Below are the formation energy, mean nearest-neighbour distance and density of 10 crystals that contain titanium. They come from PBE calculations in VASP 6.6.1. The column for mean atomic mass is derived from the formula rather than calculated.

```
crystal,structure,formation energy (eV/atom),mean atomic mass (u),mean nearest-neighbour distance (Å),density (g/cm³)
Ti2Cu3RuW2,I4mm,0.028,94,2.59,10.80
TiAlCoPt,P4mm,-0.697,82,2.60,9.74
Ti3Cu4W,I4mm,-0.019,73,2.60,8.45
Ti2NbVSe8,Pmmm,-0.785,73,2.50,5.30
HfTiC2,Cm,-0.900,63,2.21,9.09
Ti3Ta2Nb2N7,R3m,-1.283,56,2.16,9.09
TiAl2Ag,I-4m2,-0.163,52,2.78,5.26
TiNbSi3Ge,C2,-0.492,50,2.58,5.53
KScTi2O6,Pmm2,-2.977,28,1.96,3.55
TiSi2N4,I-42d,-1.041,23,1.79,3.55
```

A trend links the two properties. When the mean nearest-neighbour distance is larger, the formation energy is usually higher as well. TiAl2Ag and Ti2Cu3RuW2 go against this trend. The mean nearest-neighbour distance of TiAl2Ag is larger (2.78 Å against 2.59 Å). Yet its formation energy is lower: -0.163 eV/atom against 0.028 eV/atom. For formation energy, Ti2Cu3RuW2 stands at the top with 0.028 eV/atom. KScTi2O6 stands at the bottom with -2.977 eV/atom.